## Table of maximum atomic spin moment and outward shift of the neighbours for point defects in crystals that contain tellurium

This table holds calculated values for 6 point defects in crystals that contain tellurium. It gives their maximum atomic spin moment and outward shift of the neighbours. r2SCAN in the unnamed code was used.

```
crystal          crystal structure                                      defect  max. spin moment of an atom (μB)  mean outward shift of neighbours (Å)
CoMoTeO6                         –         Co vacancy, sheet, cell of 35 atoms                             2.951                                 0.138
RuTe2                         Pa-3         Ru-on-Te antisite, cell of 24 atoms                             1.266                                −0.146
MgMnTeO6                      P312                 O vacancy, cell of 26 atoms                             2.804                                 0.060
Li4Nb3Mn3Te2O16                 Cm  Li vacancy (site 1 of 4), cell of 27 atoms                             4.060                                 0.139
WTeSe                            –   W-on-Te antisite, sheet, cell of 36 atoms                             0.892                                 0.156
Li2ZrTeO6                       R3  Li vacancy (site 1 of 2), cell of 39 atoms                             0.118                                 0.122
```

The outward shift of the neighbours is largest for the W-on-Te antisite in WTeSe (0.156 Å) and smallest for the Ru-on-Te antisite in RuTe2 (−0.146 Å). In this table, the maximum atomic spin moment does not follow the outward shift of the neighbours in any clear way.